In this table, 17 tin-doped crystals that contain phosphorus appear with their substitution energy and maximum gap near the Fermi level. None of the numbers were measured. All were calculated with PBEsol in VASP 6.6.1.

| crystal | crystal structure | defect | substitution energy (eV) | max. gap near the Fermi level (eV) |
|---|---|---|---|---|
| Ga3As2P | P3m1 | Sn-doped, cell of 24 atoms | 1.69 | 0.2 |
| Ga2InAsP2 | Imm2 | Sn-doped, cell of 30 atoms | 1.51 | 0.2 |
| AlIn3As2P2 | Cmm2 | Sn-doped, cell of 32 atoms | 1.68 | 0.2 |
| GaIn3P4 | Amm2 | Sn-doped, −0.75% biaxial strain in the (001) plane, cell of 32 atoms | 1.22 | 0.3 |
| AlGa5As3P3 | Cm | Sn-doped, cell of 36 atoms | 1.78 | 0.5 |
| GaInP2 | R3m | Sn-doped, cell of 32 atoms | 0.95 | 0.7 |
| Ga2AsP | R3m | Sn-doped, cell of 32 atoms | 1.58 | 0.7 |
| AlInAsP | Pmm2 | Sn-doped, cell of 32 atoms | 1.69 | 0.8 |
| Al2AsP | R3m | Sn-doped, +1.2% biaxial strain in the (0001) plane, cell of 28 atoms | 2.50 | 0.9 |
| Al2InP3 | P3m1 | Sn-doped, −2.4% biaxial strain in the (0001) plane, cell of 24 atoms | 0.96 | 0.9 |
| Al2InAsP2 | Imm2 | Sn-doped, cell of 30 atoms | 1.05 | 1.0 |
| AlGaAsP | R3m | Sn-doped, cell of 28 atoms | 1.80 | 1.1 |
| GaP | I-4m2 | Sn-doped, +2.4% biaxial strain in the (001) plane, cell of 32 atoms | 1.66 | 1.1 |
| Zn2SiGeP4 | I-4 | Sn-doped, cell of 32 atoms | 0.75 | 1.1 |
| AlInP2 | P-4m2 | Sn-doped, cell of 32 atoms | 1.97 | 1.3 |
| LiZnPS4 | I-4 | Sn-doped, cell of 35 atoms | 1.43 | 2.6 |
| K2BaMgP2O8 | P-3m1 | Sn-doped, cell of 42 atoms | 7.41 | 3.4 |

In this table, substitution energy and maximum gap near the Fermi level show no clear relation. The 9 crystals that contain arsenic have a mean maximum gap near the Fermi level of 0.6 eV. For the others, the mean is 1.4 eV.